Below are ionisation energy, surface energy, electron affinity and band gap for 12 films with (010) faces that contain oxygen. All numbers come from our own PBEsol calculations in GPAW 26.7.0.

```
crystal       crystal structure    film  ionisation energy (eV)  surface energy (J/m²)  electron affinity (eV)  band gap (eV)
ZrTiO4(010)              P2_1/m   7.7 Å                   7.423                    0.5                   3.623           3.80
Si2As2O(010)             Cmc2_1  12.6 Å                   5.034                    0.7                   4.530           0.50
LuTaO4(010)                P2/c  10.8 Å                   7.718                    0.7                   3.646           4.07
TaNbO5(010)              P2_1/m   9.6 Å                   6.196                    0.8                   4.167           2.03
Sr2CuO3(010)               Immm   7.8 Å                   3.595                    1.0                   2.953           0.64
HfTiO4(010)                  Pc   4.7 Å                   7.814                    1.0                   3.984           3.83
TiO2(010)                  Pbcn  11.0 Å                   7.158                    1.1                   4.599           2.56
SiGeO4(010)                  Pc  10.2 Å                   7.988                    1.2                   4.407           3.58
In2O3(010)                 Pbcn  11.1 Å                   6.468                    1.4                   6.131           0.34
AlHO2(010)                 Pnma   5.7 Å                   7.251                    1.6                   2.824           4.43
ZrHfO4(010)              P2_1/m   5.2 Å                   5.405                    1.9                   2.415           2.99
HfO2(010)                P2_1/c  10.4 Å                   3.643                    2.8                   1.756           1.89
```

The table shows the ionisation energy mostly following the band gap: larger band gap, higher ionisation energy. Not every pair follows the pattern. For AlHO2(010) and SiGeO4(010), the band gaps are 4.43 eV and 3.58 eV, so AlHO2(010) has the larger band gap, yet the ionisation energies are 7.251 eV and 7.988 eV, and the ionisation energy of AlHO2(010) is the lower one. Among these crystals, 3 contain titanium. Their ionisation energy averages 7.465 eV, while the rest average 5.922 eV. SiGeO4(010) has the highest ionisation energy in the table, at 7.988 eV, and Sr2CuO3(010) the lowest, at 3.595 eV.